Table of maximum atomic spin moment and maximum gap near the Fermi level for point defects in crystals that contain oxygen

This table gives calculated values of the maximum atomic spin moment and maximum gap near the Fermi level for 6 point defects in crystals that contain oxygen. The calculations were carried out with RS-DDH in VASP 6.6.1. Before these calculations, the structures had been relaxed with r2SCAN.

```
crystal    crystal structure                            defect  max. spin moment of an atom (μB)  max. gap near the Fermi level (eV)
LiLa2FeO6                R-3         S-doped, cell of 40 atoms                               2.7                                1.84
Sr3V2O8                 R-3m        Sc-doped, cell of 52 atoms                               0.1                                3.60
Ba2TiPbO6              Fm-3m         N-doped, cell of 30 atoms                               0.7                                0.69
La2O3                  P-3m1                          11.1% Si                               0.5                                1.30
HfPbO3                   R3c        Al-doped, cell of 30 atoms                               0.2                                2.28
InGaZnO4                 R3m  N interstitial, cell of 29 atoms                               0.5                                2.03
```

The maximum atomic spin moment and the maximum gap near the Fermi level tend to move in opposite directions: most crystals with a larger maximum atomic spin moment have a smaller maximum gap near the Fermi level. Not every pair follows this rule. With 2.7 μB against 0.7 μB, S-doped LiLa2FeO6 has a larger maximum atomic spin moment than N-doped Ba2TiPbO6, but its maximum gap near the Fermi level is larger: 1.84 eV compared with 0.69 eV.